### Results for films that contain ruthenium: net spin moment per atom, density of states near the Fermi level and mean nearest-neighbour distance

This entry records net spin moment per atom, density of states near the Fermi level and mean nearest-neighbour distance of 8 films that contain ruthenium. The values were calculated with PBEsol, using VASP.

```
crystal           crystal structure                     film  net moment per atom (μB)  DOS within 0.2 eV of the Fermi level (states/eV per atom)  mean nearest-neighbour distance (Å)
Nb2Ru3O10(001)                    –   8 Å, Nb at the surface                       0.1                                                      0.392                                1.876
Ru3W3Se2O10(100)                  –  10 Å, Se at the surface                       0.1                                                      0.511                                1.989
Co3IrRu(110)                   I4mm                    7.4 Å                       0.9                                                      1.418                                2.391
AlCoNiRu(110)                 F-43m                    8.1 Å                       0.5                                                      1.303                                2.448
FeRu(001)                     Fd-3m                    5.5 Å                       1.1                                                      1.650                                2.456
LaMnRuSi2(100)                I-4m2                    8.1 Å                       0.5                                                      0.627                                2.503
TiAl2Ru2(001)                     –  14 Å, Ti at the surface                       0.1                                                      0.604                                2.535
FeIrRu(0001)                      –  13 Å, Fe at the surface                       0.9                                                      1.231                                2.600
```

On the whole, a higher density of states near the Fermi level went with a larger net spin moment per atom in this table. Against this tendency, AlCoNiRu(110) had a higher density of states near the Fermi level than FeIrRu(0001) (1.303 states/eV per atom and 1.231 states/eV per atom) but a smaller net spin moment per atom (0.5 μB and 0.9 μB). At the top of the range in density of states near the Fermi level stood FeRu(001) with 1.650 states/eV per atom, and at the bottom Nb2Ru3O10(001) with 0.392 states/eV per atom.